# Survey of formation energy, mean nearest-neighbour distance and density across crystals that contain nitrogen

The formation energy, mean nearest-neighbour distance and density tabulated here were calculated for 12 crystals that contain nitrogen. The calculations used rev-vdW-DF2 and were run in CP2K. Of the quantities tabulated, only the mean atomic mass is obtained from the formula rather than calculated.

```
crystal  structure  mean atomic mass (u)  formation energy (eV/atom)  mean nearest-neighbour distance (Å)  density (g/cm³)
ScAlN2      P4/mmm                 24.99                      -1.659                               2.1584             4.11
YAlGaN3       P2_1                 37.94                      -1.294                               1.9677             4.83
Zn3MoN4     Pmn2_1                 43.51                      -0.341                               1.9407             5.81
ZnSnN2      P2_1/c                 53.03                       0.052                               2.0543             5.97
AlIn4N5        R3m                 55.63                      -0.255                               2.0953             6.15
ZnSnN2         R3m                 53.03                       0.086                               2.0699             6.19
TiMoCN        P3m1                 42.46                      -0.695                               2.1534             6.85
LuScN2      P4/mmm                 61.98                      -2.118                               2.3062             8.36
RuPbN2         R3m                 84.07                       0.545                               2.0223             8.56
TaNbN2         P-6                 75.47                      -1.449                               2.0823            10.99
Ta2WCN2       Amm2                 97.63                      -0.967                               2.0599            14.35
TaWN2          P-6                 98.20                      -0.884                               2.0524            14.72
```

- Of the crystals listed, TaWN2 has the highest density, at 14.72 g/cm³, and ScAlN2 the lowest density, at 4.11 g/cm³.
- Crystals with a higher density tend, on the whole, to have a higher mean atomic mass as well.
- An exception is TiMoCN compared with ZnSnN2 (P2_1/c): although the density of TiMoCN is higher (6.85 g/cm³ against 5.97 g/cm³), its mean atomic mass is lower (42.46 u against 53.03 u).
- Although its atoms are heavier, ZnSnN2 (P2_1/c) is the less dense of the two because they take up more room, 14.8 Å³ per atom against 10.3 Å³ for TiMoCN.
- Splitting the table, the 3 entries that contain tantalum average 13.35 g/cm³ in density, compared with 6.31 g/cm³ for the others.